**Crystals that contain nitrogen and their transverse speed of sound, volume per atom and density**

Unnamed-code calculations with HSE06 supplied the transverse speed of sound, volume per atom and density of the 12 crystals that contain nitrogen tabulated below.

| crystal | structure | transverse speed of sound (km/s) | volume per atom (Å³) | density (g/cm³) |
|---|---|---|---|---|
| Y3CdN | Pm-3m | 3.420 | 22.46 | 5.814 |
| TiGe3N4O2 | P1 | 3.671 | 14.62 | 4.019 |
| HfNb3CN3 | Pm-3m | 4.205 | 10.90 | 9.735 |
| Y3MgN | Pm-3m | 3.337 | 23.25 | 4.358 |
| Ti3C2N | I4/mmm | 6.679 | 9.73 | 5.166 |
| YTaN2 | P6_3/mmc | 4.221 | 11.92 | 10.374 |
| VN | WC type | 6.800 | 8.28 | 6.516 |
| ZrZnN2 | P3m1 | 3.831 | 12.25 | 6.259 |
| Nb4CN3 | Fmm2 | 5.172 | 10.80 | 8.181 |
| TaWMo2N4 | Amm2 | 4.028 | 10.12 | 12.567 |
| Zr3HfCN3 | Pm-3m | 4.651 | 12.04 | 8.729 |
| ScN | zinc blende | 3.849 | 14.38 | 3.404 |

Of the crystals listed, VN has the highest transverse speed of sound, 6.800 km/s, and Y3MgN the lowest, 3.337 km/s. In most cases, a crystal whose volume per atom is larger has a lower transverse speed of sound.

Compared with TaWMo2N4, Zr3HfCN3 has a larger volume per atom, 12.04 Å³ against 10.12 Å³. Even so, its transverse speed of sound of 4.651 km/s is higher than that of TaWMo2N4, 4.028 km/s. A mean transverse speed of sound of 3.659 km/s holds for the 3 crystals that contain yttrium. For the remaining crystals it is 4.765 km/s.